The calculations covered 8 films with (110) faces. They were done in VASP with BLYP. The table records the electron affinity and minimum direct gap for each. We did not relax the structures here. That had been done earlier with PBEsol.

```
crystal          crystal structure                     film  electron affinity (eV)  minimum direct gap (eV)
HfPtSn2Te8(110)                  –  11 Å, Hf at the surface                    4.31                      0.3
ScPdSb(110)           half-Heusler                    4.4 Å                    3.25                      0.5
Ge(110)                       Ia-3          7.4 Å, H-capped                    3.77                      0.5
Al2SbAs(110)                     –   8 Å, Sb at the surface                    3.84                      1.1
GaAlN2(110)                 P4/mmm                   10.3 Å                    3.42                      1.4
BeSnP2(110)                  I-42d                    3.8 Å                    4.13                      1.4
Al2AsP(110)                      –    8 Å, P at the surface                    3.95                      1.8
AlAs(110)                        –   8 Å, As at the surface                    3.88                      1.8
```

No clear pattern connected minimum direct gap with electron affinity among these crystals. The 4 crystals that contain aluminium had a mean minimum direct gap of 1.5 eV. The others averaged 0.7 eV.